## Calculated mean nearest-neighbour distance, density of states near the Fermi level, surface energy and band gap of films that contain indium

The calculations used PBE in the unnamed code and cover 12 films that contain indium. For each, the table gives the mean nearest-neighbour distance, density of states near the Fermi level, surface energy and band gap.

\begin{tabular}{lrrrrrr}
\hline
crystal & crystal structure & film & mean nearest-neighbour distance (Å) & DOS within 0.2 eV of the Fermi level (states/eV per atom) & surface energy (J/m²) & band gap (eV) \\
\hline
Hf2InC(10-10) & P6\_3/mmc & 5.8 Å & 2.45 & 0.824 & 2.1 & 0.00 \\
ZrTiInN(11-20) & P-6m2 & 4.8 Å & 2.29 & 0.531 & 1.6 & 0.00 \\
In2Ni3Sb2(010) & Cm & 10.2 Å & 2.58 & 0.595 & 0.9 & 0.00 \\
Al2In2CoAu(11-20) & R-3m & 4.2 Å & 2.56 & 0.667 & 0.9 & 0.00 \\
In2Ni3Bi2(110) & C2/m & 7.9 Å & 2.60 & 0.601 & 0.8 & 0.00 \\
La3In(111) & Cu3Au type & 14.7 Å & 3.46 & 1.367 & 0.7 & 0.00 \\
Mg3ZnIn2(010) & P-62m & 19.9 Å & 3.00 & 0.399 & 0.6 & 0.00 \\
InSn(010) & Cmme & 4.6 Å & 3.16 & 0.762 & 0.4 & 0.00 \\
MgIn5(10-10) & P-62m & 10.1 Å & 3.23 & 0.487 & 0.4 & 0.00 \\
AlIn6(100) & C2/m & 5.8 Å & 3.13 & 0.527 & 0.3 & 0.00 \\
Ta4InTe4Se4(001) & F-43m & 11.2 Å & 2.63 & 0.387 & 0.2 & 0.00 \\
In2TeSe(110) & P4/mmm & 6.1 Å & 2.92 & 0.395 & 0.1 & 0.00 \\
\hline
\end{tabular}

Across the table, the surface energy spans from 0.1 J/m² for In2TeSe(110) up to 2.1 J/m² for Hf2InC(10-10). Crystals with a larger mean nearest-neighbour distance tend to have a lower surface energy. The tendency does not hold for La3In(111) and Ta4InTe4Se4(001). Although La3In(111) has a larger mean nearest-neighbour distance, 3.46 Å compared with 2.63 Å, its surface energy of 0.7 J/m² is higher than the 0.2 J/m² of Ta4InTe4Se4(001).